**Computed maximum zone-centre phonon frequency without LO shift, Debye temperature, elastic constant C11 and Poisson's ratio of crystals that contain arsenic**

The data cover 13 crystals that contain arsenic. For each one the table gives the maximum zone-centre phonon frequency without LO shift, Debye temperature, elastic constant C11 and Poisson's ratio. We calculated them with PBEsol, using the unnamed code.

| crystal | max. phonon at Γ, no LO shift (cm⁻¹) | elastic Debye temperature (K) | C11 (GPa) | Poisson's ratio |
|---|---|---|---|---|
| BaCd2As2 (P-3m1) | 165.13 | 236 | 99 | 0.264 |
| MnInAsSe (R3m) | 224.55 | 214 | 89 | 0.345 |
| Ga2In5As7 (R3m) | 249.67 | 254 | 100 | 0.288 |
| Sc2AsSe (R-3m) | 262.97 | 407 | 163 | 0.238 |
| In2AsP (I-42d) | 316.34 | 263 | 86 | 0.292 |
| Al3Sb2As (P3m1) | 356.75 | 302 | 102 | 0.277 |
| Al4CdAs4Te (R3m) | 363.19 | 305 | 112 | 0.292 |
| Ga3AlAs4 (P-4m2) | 375.77 | 343 | 135 | 0.249 |
| ZnCdSi2As4 (I-4) | 388.74 | 325 | 107 | 0.274 |
| Al4SbAsP2 (I-42m) | 398.07 | 400 | 109 | 0.274 |
| Al7Sb2As2P3 (R3m) | 447.60 | 384 | 127 | 0.274 |
| In6AsPN4 (P3m1) | 533.72 | 304 | 148 | 0.329 |
| Al5AsN4 (I-4) | 663.52 | 704 | 248 | 0.271 |

Al5AsN4 has the highest maximum zone-centre phonon frequency without LO shift in the table, 663.52 cm⁻¹. BaCd2As2 has the lowest maximum zone-centre phonon frequency without LO shift, 165.13 cm⁻¹. Sorting by maximum zone-centre phonon frequency without LO shift roughly sorts by Debye temperature too. Crystals with a higher maximum zone-centre phonon frequency without LO shift mostly have a higher Debye temperature. Compare In6AsPN4 and Sc2AsSe. In6AsPN4 has the higher maximum zone-centre phonon frequency without LO shift, 533.72 cm⁻¹ against 262.97 cm⁻¹. But its Debye temperature is lower, 304 K against 407 K.